For 9 crystals of the WC type, the table lists the lattice parameter c and volume per atom as computed with PET-MAD-S 1.6. I ran all calculations in UPET 0.3.1.

```
crystal  c (Å)  volume per atom (Å³)
YZr      5.366                 27.36
GaP      3.077                 17.43
LiAl     4.600                 16.11
TiRh     4.020                 15.05
AlCu     4.036                 13.31
HfC      2.903                 13.03
MoN      2.854                 10.10
TiO      2.812                  9.56
SiC      2.577                  8.65
```

Crystals with a larger volume per atom tend to have a larger lattice parameter c as well. An exception: GaP has a larger volume per atom than AlCu (17.43 Å³ against 13.31 Å³), yet its lattice parameter c of 3.077 Å is smaller than the 4.036 Å of AlCu. The volume per atom ranges from 8.65 Å³ for SiC to 27.36 Å³ for YZr.